Below are the density and Fermi velocity of 6 crystals that contain hafnium. All values were calculated with revPBE, using Quantum ESPRESSO.

| crystal | density (g/cm³) | mean Fermi velocity (×10⁵ m/s) |
|---|---|---|
| ZrHf (WC type) | 9.6 | 3.2 |
| Zr3Hf (Cu3Au type) | 8.0 | 4.2 |
| HfB (rock salt) | 11.0 | 6.7 |
| HfNbC2 (P4/mmm) | 10.2 | 6.9 |
| HfTaC2 (P4/mmm) | 13.4 | 7.9 |
| HfN (rock salt) | 13.5 | 10.5 |

Highest value of Fermi velocity: HfN, 10.5 ×10⁵ m/s. Lowest value: ZrHf, 3.2 ×10⁵ m/s. Crystals with a higher density mostly have a higher Fermi velocity as well. ZrHf and Zr3Hf run against this tendency. ZrHf has the higher density, 9.6 g/cm³ against 8.0 g/cm³, but its Fermi velocity, 3.2 ×10⁵ m/s, is lower than the 4.2 ×10⁵ m/s of Zr3Hf. revPBE tends to overestimate volumes slightly and therefore to underestimate densities slightly.